Results for crystals of space group Cmcm that contain oxygen: formation energy, mean nearest-neighbour distance and effective electron mass

The table lists 6 crystals of space group Cmcm that contain oxygen with their formation energy, mean nearest-neighbour distance and effective electron mass, all calculated with r2SCAN+D3(BJ) in the unnamed plane-wave code.

\begin{tabular}{lrrr}
\hline
crystal & formation energy (eV/atom) & mean nearest-neighbour distance (Å) & electron mass (mₑ) \\
\hline
BaScIO2 & -3.0794 & 2.462 & 0.6 \\
BaInIO2 & -2.1363 & 2.447 & 0.4 \\
BaLuIO2 & -3.0806 & 2.526 & 0.4 \\
BaSr2O3 & -2.8934 & 2.547 & 0.7 \\
BaPIO2 & -2.0698 & 2.326 & 1.0 \\
SrZnSO & -2.0962 & 2.226 & 0.4 \\
\hline
\end{tabular}

- On the whole, the formation energy falls as the mean nearest-neighbour distance rises: where the mean nearest-neighbour distance is larger, the formation energy tends to be lower.
- One case against the tendency: BaSr2O3 has a mean nearest-neighbour distance of 2.547 Å and BaScIO2 one of 2.462 Å, but the formation energy of BaSr2O3 (-2.8934 eV/atom) is higher than that of BaScIO2 (-3.0794 eV/atom).
- The formation energy is highest for BaPIO2 (-2.0698 eV/atom) and lowest for BaLuIO2 (-3.0806 eV/atom).

Not all of these crystals are necessarily possible to make. The calculations do not settle that, and some exist only on paper.